Calculated values of maximum gap near the Fermi level, change in volume per atom and distance to the site's neighbours for 16 point defects in crystals that contain zinc are given below. All runs used r2SCAN in the unnamed code.

```
crystal	crystal structure	defect	max. gap near the Fermi level (eV)	change in volume (%)	mean distance to neighbours (Å)
ZnO	R3m	6.25% N	0.99	-0.1	1.93
ZnGeO3	R3c	P-doped, cell of 40 atoms	1.13	4.5	2.19
HfZn2SnO6	R3	Sb-doped, cell of 40 atoms	2.60	0.8	2.11
ZnSiN2	I-42d	In-doped, cell of 32 atoms	3.22	2.9	2.16
MgZnO2	P3m1	Cu-doped, cell of 48 atoms	1.17	0.0	1.99
ZnCdO2	Pmn2_1	25% In	0.42	-0.1	2.12
ZnAg2SiS4	Pc	Cd-doped, cell of 32 atoms	2.14	1.7	2.52
InGaZnO4	R3m	Ta-doped, cell of 28 atoms	1.69	1.6	2.03
MgZn4O5	R3m	8.33% Ga	1.20	0.8	1.88
Mg2ZnO3	P-3m1	16.7% N	1.79	0.6	2.09
MgZn2O3	Cm	25% In	1.15	7.1	2.15
Zn4SiSnO8	F-43m	H-doped, cell of 56 atoms	2.04	1.5	1.50
ZnCd3Hg2Te6	P3m1	12.5% In	0.38	0.8	2.87
MgZn2S3	R3m	Al-doped, cell of 48 atoms	2.70	0.6	2.30
Zn2PN3	Cmc2_1	Sn-doped, cell of 36 atoms	2.58	4.1	2.01
ZnS	zinc blende	N-doped, cell of 32 atoms	2.57	-3.3	1.95
```

No clear relation between the change in volume per atom and the maximum gap near the Fermi level was seen in this table. Of the crystals in the table, In-doped ZnSiN2 had the largest maximum gap near the Fermi level (3.22 eV) and ZnCd3Hg2Te6 with 12.5% In the smallest maximum gap near the Fermi level (0.38 eV).